Using the unnamed code and r2SCAN, I worked out the density of states near the Fermi level, maximum shift of a host atom, outward shift of the neighbours and defect formation energy of 6 point defects in crystals that contain arsenic. The results are gathered in the table.

```
crystal,crystal structure,defect,DOS within 0.4 eV of the Fermi level (states/eV per atom),max. shift of a host atom (Å),mean outward shift of neighbours (Å),defect formation energy (eV)
MgZn2As2P4,P-42m,"Zn vacancy, cell of 35 atoms",0.4,1.67,0.40,0.5
Y8SbAs3Te4,R-3m,"Y vacancy (next to 3 As and 3 Te), cell of 31 atoms",0.3,0.09,0.02,2.4
Sn4As3P,Pm-3m,"As vacancy, cell of 31 atoms",0.4,0.02,0.01,1.2
In7Sb2As5,Immm,"In vacancy (site 2 of 4), cell of 27 atoms",0.5,0.26,0.14,1.8
Nb2AsP,Imm2,"Nb vacancy (next to 2 As and 4 P), cell of 35 atoms",0.4,0.08,0.00,4.2
BaCuAs,P6_3/mmc,"As-on-Cu antisite, cell of 24 atoms",0.2,0.24,0.24,0.0
```

Of all the crystals in the table, the Zn vacancy in MgZn2As2P4 has the largest maximum shift of a host atom, 1.67 Å. The smallest maximum shift of a host atom, 0.02 Å, belongs to the As vacancy in Sn4As3P. I see a general tendency for the maximum shift of a host atom to be larger when the outward shift of the neighbours is larger. It is a tendency, not a law. The As vacancy in Sn4As3P and the Nb vacancy in Nb2AsP break the pattern. With 0.01 Å, the As vacancy in Sn4As3P has the larger outward shift of the neighbours (against 0.00 Å for the Nb vacancy in Nb2AsP), while its maximum shift of a host atom of 0.02 Å is smaller than the 0.08 Å of the Nb vacancy in Nb2AsP.

These are neutral defects, with energies counted for atoms exchanged with the pure elements.